This memo covers 14 crystals of space group R-3m. Their longitudinal speed of sound, elastic constant C13 and maximum zone-centre phonon frequency without LO shift come from MACE-MPA-0 calculations run in MACE and are given in the table that follows.

```
crystal     longitudinal speed of sound (km/s)  C13 (GPa)  max. phonon at Γ, no LO shift (cm⁻¹)
ScAl3Cd2O8                               7.016       99.7                                   696
MoSiN2                                   8.265      163.8                                   648
Zr5P3C2                                  7.166      111.3                                   538
YZrN2                                    7.631      116.5                                   497
Ta2Al3Ni                                 6.012      106.7                                   482
Zr6NbN7                                  7.545      195.2                                   478
Hf4MoN5                                  5.737      207.5                                   470
Cr4MoN5                                  5.819      136.0                                   460
Hf2Al3Pd                                 5.269       85.1                                   406
NbSn3S8                                  4.104       19.8                                   316
CoCu                                     5.591       84.4                                   251
Co2NiRh                                  6.015      108.2                                   247
Zr3Hf2Se10                               4.457       29.9                                   225
In2SbP                                   3.635       42.7                                   160
```

The longitudinal speed of sound spans a range from 3.635 km/s for In2SbP up to 8.265 km/s for MoSiN2. The table shows a positive tendency between longitudinal speed of sound and maximum zone-centre phonon frequency without LO shift. A higher longitudinal speed of sound mostly comes with a higher maximum zone-centre phonon frequency without LO shift. A counterexample: YZrN2 (longitudinal speed of sound 7.631 km/s, maximum zone-centre phonon frequency without LO shift 497 cm⁻¹) and ScAl3Cd2O8 (longitudinal speed of sound 7.016 km/s, maximum zone-centre phonon frequency without LO shift 696 cm⁻¹). The longitudinal speed of sound of YZrN2 is higher, yet its maximum zone-centre phonon frequency without LO shift is lower. Group the rows into the 5 crystals that contain nitrogen and the rest. The first group has a mean longitudinal speed of sound of 6.999 km/s, the second a mean of 5.474 km/s. Compare Ta2Al3Ni (longitudinal speed of sound 6.012 km/s) with Co2NiRh (longitudinal speed of sound 6.015 km/s). The longitudinal speed of sound is nearly the same, yet the maximum zone-centre phonon frequency without LO shift is 482 cm⁻¹ in one case and 247 cm⁻¹ in the other.